### Table of computed net spin moment per atom and density for crystals that contain copper

Calculations with PBE in VASP provided the net spin moment per atom and density of the 12 crystals that contain copper collected in the following table.

```
crystal,structure,net moment per atom (μB),density (g/cm³)
Gd2CuO4,I4/mmm,2.0,8.0
Fe2CoCu,P2/m,1.7,8.4
Co2Ni2CuPd,P3m1,0.8,9.4
Ni7Cu,Fm-3m,0.5,9.0
Ni3Cu,I4/mmm,0.4,8.9
Ni3Cu,Cu3Au type,0.4,8.9
CuF2,P2_1/c,0.3,4.7
Cu2BrN,P3m1,0.2,5.5
Cu2SeSO8,Amm2,0.2,4.1
MgAl4CuO8,F-43m,0.1,3.9
Li6CuCl8,Fm-3m,0.1,2.4
CaV4CuO12,P-1,0.1,3.3
```

As a rule, though with some deviations, the crystals whose density is higher are also those whose net spin moment per atom is larger. A counterexample is provided by Ni7Cu and Gd2CuO4. With a density of 9.0 g/cm³, Ni7Cu exceeds the 8.0 g/cm³ of Gd2CuO4 in this respect, yet its net spin moment per atom is smaller: 0.5 μB, as opposed to 2.0 μB for Gd2CuO4.